## The substitution energy and maximum gap near the Fermi level of point defects in crystals that contain germanium

This table holds calculated values of the substitution energy and maximum gap near the Fermi level for 12 point defects in crystals that contain germanium, obtained with PBE in Quantum ESPRESSO.

```
crystal     crystal structure                            defect  substitution energy (eV)  max. gap near the Fermi level (eV)
HfGeO4                 I4_1/a        Zr-doped, cell of 24 atoms                       0.2                                3.99
ZnGeO3                    R-3        Mg-doped, cell of 40 atoms                      -2.9                                2.29
SiGe3N4O2                  P1         S-doped, cell of 30 atoms                       2.8                                2.00
Mg4SiGeO8                Ima2        Ag-doped, cell of 28 atoms                       6.5                                1.89
GeS                         –  I-doped, sheet, cell of 32 atoms                       1.5                                1.53
In2Ge2O7                 C2/m        Pb-doped, cell of 33 atoms                       1.8                                1.24
Si3GeSn2N8                 Pm        Sb-doped, cell of 28 atoms                       5.0                                1.05
Ge3N4                   I-43d         C-doped, cell of 28 atoms                       2.1                                0.88
Zr3Ge3N8                   R3         C-doped, cell of 28 atoms                       1.8                                0.73
Ge2SnTe2Se               P3m1        Br-doped, cell of 24 atoms                       0.4                                0.51
Zn2GeSnN4                  Pc        Sb-doped, cell of 32 atoms                       2.5                                0.50
Si7Ge5                   P3m1        Ga-doped, cell of 36 atoms                       0.2                                0.40
```

Across the table, the maximum gap near the Fermi level gives no clear indication of the substitution energy. Of the crystals in the table, 5 contain oxygen. Their mean maximum gap near the Fermi level is 2.28 eV, that of the others 0.80 eV. The maximum gap near the Fermi level is largest for Zr-doped HfGeO4, at 3.99 eV, and smallest for Ga-doped Si7Ge5, at 0.40 eV.

All defects here carry no charge. Their energies assume exchange of atoms with the pure elements.